## Formation energy, effective electron mass and volume per atom of crystals of four elements

This table contains calculated values of formation energy, effective electron mass and volume per atom for 11 crystals of four elements. The calculations used r2SCAN+D3(BJ) and were carried out in VASP.

| crystal | formation energy (eV/atom) | electron mass (mₑ) | volume per atom (Å³) |
|---|---|---|---|
| ZrHfSnS6 (P3m1) | -1.4466 | 0.6 | 22.608 |
| WMo3Se2S6 (Pmm2) | -0.9581 | 0.6 | 18.553 |
| AlSnPS (P3m1) | -0.4774 | 0.5 | 24.251 |
| K2Hg3Ge2S8 (C2) | -0.7060 | 0.4 | 25.701 |
| CuBiTeCl2 (Cmcm) | -0.6023 | 0.4 | 25.195 |
| BaSrTl4O4 (P2/m) | -1.6243 | 0.3 | 21.524 |
| InBi2SbTe6 (Cm) | -0.2565 | 0.2 | 33.629 |
| GaIn3Se2S2 (Pm) | -0.6929 | 0.2 | 26.677 |
| Ga7InTe3Se5 (P3m1) | -0.5342 | 0.1 | 27.238 |
| In4TeSe2S (P3m1) | -0.6056 | 0.1 | 30.297 |
| GaIn7Te4Se4 (Pm) | -0.5243 | 0.1 | 32.160 |

Crystals with a higher formation energy mostly have a larger volume per atom as well. AlSnPS and In4TeSe2S deviate from this tendency. AlSnPS has the higher formation energy of the two (-0.4774 eV/atom against -0.6056 eV/atom), yet its volume per atom is smaller than that of In4TeSe2S (24.251 Å³ against 30.297 Å³).